Formation energy and mean nearest-neighbour distance of crystals of space group Cm

For 14 crystals of space group Cm I calculated the formation energy and mean nearest-neighbour distance with MACE-MPA-0+D3(BJ), using MACE 0.3.16, and collected the results below. Mean atomic mass comes from the formula alone, not from the calculations.

| crystal | formation energy (eV/atom) | mean nearest-neighbour distance (Å) | mean atomic mass (u) |
|---|---|---|---|
| SiGeN2O | -1.245 | 1.72 | 28.95 |
| Zn4Cd4Te7S | -0.384 | 2.63 | 102.28 |
| Al2SiGeO7 | -2.767 | 1.71 | 24.24 |
| Mg5CdTe5Se | -0.792 | 2.72 | 79.24 |
| Ba2Zr3HfSn2O12 | -3.075 | 2.17 | 57.81 |
| Al3In3Sb3As2P | -0.156 | 2.55 | 80.96 |
| LaScTa2O8 | -3.358 | 1.99 | 56.15 |
| AlGaIn2S6 | -0.789 | 2.39 | 51.87 |
| AlGaIn2Se6 | -0.587 | 2.53 | 80.02 |
| AlIn5P2N4 | -0.172 | 2.15 | 59.92 |
| WSeS | -0.761 | 2.46 | 98.29 |
| Mo3SeS5 | -0.945 | 2.42 | 58.57 |
| CaMg2ZnCd2Se6 | -0.995 | 2.57 | 71.06 |
| WMo3Se4S4 | -0.815 | 2.45 | 76.32 |

Mg5CdTe5Se has the largest mean nearest-neighbour distance in the table at 2.72 Å, and Al2SiGeO7 the smallest at 1.71 Å. Crystals with a higher mean atomic mass mostly have a larger mean nearest-neighbour distance as well, though not in every case. WSeS and Mg5CdTe5Se go against this. WSeS has the higher mean atomic mass of the two (98.29 u against 79.24 u), yet its mean nearest-neighbour distance is smaller: 2.46 Å against 2.72 Å.